Density of states near the Fermi level and formation energy calculated for crystals of space group P-3m1

The table lists the density of states near the Fermi level and formation energy of 13 crystals of space group P-3m1, as calculated with r2SCAN+rVV10 in VASP 6.6.1.

```
crystal,DOS within 0.2 eV of the Fermi level (states/eV per atom),formation energy (eV/atom)
GePbC,0.15,0.824
PtWS4,0.18,-0.538
In2Ge2Te5,0.22,-0.230
WSnSe2S2,0.24,-0.405
AlAuTe2,0.32,-0.109
InBP2,0.32,0.299
NbSnSe2S2,0.36,-0.759
SnTeSe,0.43,-0.127
Ti3NO2,0.53,-2.471
TiTaTe4,0.55,-0.607
Ti3PO2,0.70,-2.021
Ti3SbO2,0.78,-1.763
Ti3AsO2,0.78,-1.920
```

Where the formation energy is higher, the density of states near the Fermi level is, as a rule, lower. Against this trend, the density of states near the Fermi level of AlAuTe2 (0.32 states/eV per atom) is higher than that of PtWS4 (0.18 states/eV per atom), even though the formation energy of AlAuTe2 (-0.109 eV/atom) is higher than that of PtWS4 (-0.538 eV/atom). A further exception is given by Ti3SbO2 and Ti3NO2. The formation energy of Ti3SbO2 (-1.763 eV/atom) is higher than that of Ti3NO2 (-2.471 eV/atom), yet the density of states near the Fermi level of Ti3SbO2 (0.78 states/eV per atom) is higher than that of Ti3NO2 (0.53 states/eV per atom). The 5 crystals that contain titanium have a mean density of states near the Fermi level of 0.67 states/eV per atom, the others one of 0.28 states/eV per atom.